## Table of shear modulus and transverse speed of sound for crystals that contain lead

This table lists the shear modulus and transverse speed of sound of 8 crystals that contain lead, which I calculated with revTPSS in VASP.

| crystal | structure | shear modulus (GPa) | transverse speed of sound (km/s) |
|---|---|---|---|
| PbZrO3 | cubic perovskite | 82 | 3.209 |
| PbS | rock salt | 31 | 2.025 |
| CsPbBr3 | cubic perovskite | 9 | 1.374 |
| HfPbO3 | cubic perovskite | 92 | 2.990 |
| PbTiO3 | cubic perovskite | 104 | 3.546 |
| PbSe | rock salt | 28 | 1.861 |
| SnPbTeS | P4/mmm | 27 | 1.975 |
| PbTe | rock salt | 25 | 1.763 |

In this table PbTiO3 reaches the highest shear modulus, 104 GPa, while CsPbBr3 has the lowest shear modulus, 9 GPa. On the whole, a higher shear modulus goes with a higher transverse speed of sound in this table. This does not hold for HfPbO3 and PbZrO3: HfPbO3 has the higher shear modulus of the two, 92 GPa against 82 GPa, and still the lower transverse speed of sound, 2.990 km/s against 3.209 km/s. For the 3 crystals that contain oxygen, the shear modulus averages 93 GPa, against 24 GPa for the remaining ones.